Effective electron mass, mean nearest-neighbour distance and effective hole mass, calculated for crystals of space group Pm that contain sulfur

Using rev-vdW-DF2 in VASP, the effective electron mass, mean nearest-neighbour distance and effective hole mass were calculated for 9 crystals of space group Pm that contain sulfur, and the results are tabulated below. Mean atomic masses are given for reference and follow from the formulae.

```
crystal      electron mass (mₑ)  mean nearest-neighbour distance (Å)  mean atomic mass (u)  hole mass (mₑ)
Ge4SeS3                    0.26                                2.472                  58.2           0.471
Ge6Sn2Se5S3                0.26                                2.549                  72.8           0.345
Ge7SnSe6S2                 0.24                                2.553                  72.8           0.502
Ge8Te2Se3S3                0.26                                2.539                  73.1           0.308
PtSnSe2S2                  0.49                                2.493                  89.3           0.342
InSbS                      0.35                                2.647                  89.5           0.702
Mo4Te5S3                   0.59                                2.542                  93.2           1.829
W3MoTe4S4                  0.53                                2.525                 107.2           1.212
Mo4Te7S                    0.62                                2.651                 109.1           3.147
```

The mean atomic mass and the effective hole mass broadly move together: crystals with a higher mean atomic mass generally have a larger effective hole mass. Compare Ge8Te2Se3S3 with Ge4SeS3: the mean atomic mass is 73.1 u against 58.2 u, so higher for Ge8Te2Se3S3, while the effective hole mass of Ge8Te2Se3S3 is smaller, 0.308 mₑ against 0.471 mₑ. The 3 crystals that contain molybdenum have a mean effective hole mass of 2.063 mₑ, against 0.445 mₑ for the others.